**Calculated mean nearest-neighbour distance, surface energy and work function of films that contain gold**

The following table gives the mean nearest-neighbour distance, surface energy and work function of 12 films that contain gold. Every value in it was calculated with PBE in Quantum ESPRESSO 7.5.

```
crystal         crystal structure    film  mean nearest-neighbour distance (Å)  surface energy (J/m²)  work function (eV)
K5AuSb2(10-10)               R-3m   6.9 Å                                3.124                  0.337                2.47
In2AuSn2(001)                C2/m   6.4 Å                                2.966                  0.289                4.10
Tl2Au(101)                 I4/mcm   6.8 Å                                2.902                  0.281                3.59
AgAu4(001)                   Immm  22.1 Å                                2.886                  0.879                4.93
AuSn4(110)                   Ccce  11.6 Å                                2.847                  0.415                4.11
AuPdSn8(010)                 C222   5.9 Å                                2.806                  0.256                4.13
AgAu2Pd(11-20)              P-6m2   7.2 Å                                2.782                  1.066                4.76
AuPd(110)               CsCl type  11.4 Å                                2.777                  1.133                5.29
MnAlAu2(110)              Heusler   4.5 Å                                2.732                  0.928                4.55
CuAuSn2(001)                 Pnnm   6.5 Å                                2.710                  0.732                4.44
CuAu(110)                  P4/mmm   6.1 Å                                2.704                  1.128                4.97
Ni2Au(100)                   C2/m  13.1 Å                                2.543                  0.910                5.12
```

On the whole, crystals with a larger work function have a smaller mean nearest-neighbour distance, though the rule is not strict. Compare AgAu4(001) and CuAuSn2(001). The work function is 4.93 eV for AgAu4(001) and 4.44 eV for CuAuSn2(001), the mean nearest-neighbour distance 2.886 Å and 2.710 Å. Here the crystal with the larger work function has the larger mean nearest-neighbour distance, contrary to the trend.